Calculated elastic constant C13 and shear modulus for crystals of space group I4/mmm

We start from 19 crystals of space group I4/mmm. For each of them the table gives the elastic constant C13 and shear modulus, calculated at the PBEsol level with the unnamed code.

\begin{tabular}{lrr}
\hline
crystal & C13 (GPa) & shear modulus (GPa) \\
\hline
Ba2Sb & 16 & 16 \\
K2Na3F5 & 17 & 22 \\
Ca4Bi2O & 26 & 32 \\
Ba2Fe2H2Se2O & 39 & 32 \\
Th2SeN2 & 40 & 28 \\
Al & 62 & 32 \\
Sc2AlC2 & 64 & 96 \\
Al4Pt & 67 & 49 \\
MoSn2 & 86 & 97 \\
AlCu2 & 118 & 44 \\
Ti3MoC4 & 122 & 217 \\
Ti4CN3 & 128 & 208 \\
Cr2Al & 128 & 103 \\
AlFe7 & 133 & 96 \\
YAl4N5 & 135 & 156 \\
Nb7Ru & 141 & 70 \\
NiIr2Si6 & 174 & 40 \\
W4Mo3 & 194 & 141 \\
ZrPt8 & 222 & 96 \\
\hline
\end{tabular}

No crystal in the table exceeds ZrPt8 in elastic constant C13 (222 GPa), and none falls below Ba2Sb (16 GPa). In most cases, the crystal with the higher elastic constant C13 also has the higher shear modulus. The tendency does not hold for NiIr2Si6 and MoSn2. The elastic constant C13 of NiIr2Si6 is higher, 174 GPa against 86 GPa, but its shear modulus, 40 GPa, is lower than that of MoSn2, 97 GPa.